For 7 crystals of space group Fmmm, formation energy and volume per atom were computed at the PBEsol level with GPAW, as listed below.

```
crystal   formation energy (eV/atom)  volume per atom (Å³)
AlTlCu                          0.13                  19.0
CdAuSi                          0.12                  18.4
MnHg2Sn2                        0.06                  22.3
AlInCu                         −0.04                  16.9
MgSnPb                         −0.04                  25.7
AlGaCu                         −0.13                  14.8
In2TeS                         −0.31                  27.8
```

The volume per atom and the formation energy do not follow each other in any clear way here. AlTlCu has the highest formation energy in the table, 0.13 eV/atom, and In2TeS the lowest, −0.31 eV/atom. AlGaCu −0.13 eV/atom, AlInCu −0.04 eV/atom, AlTlCu 0.13 eV/atom. The formation energy increases at every step down the group.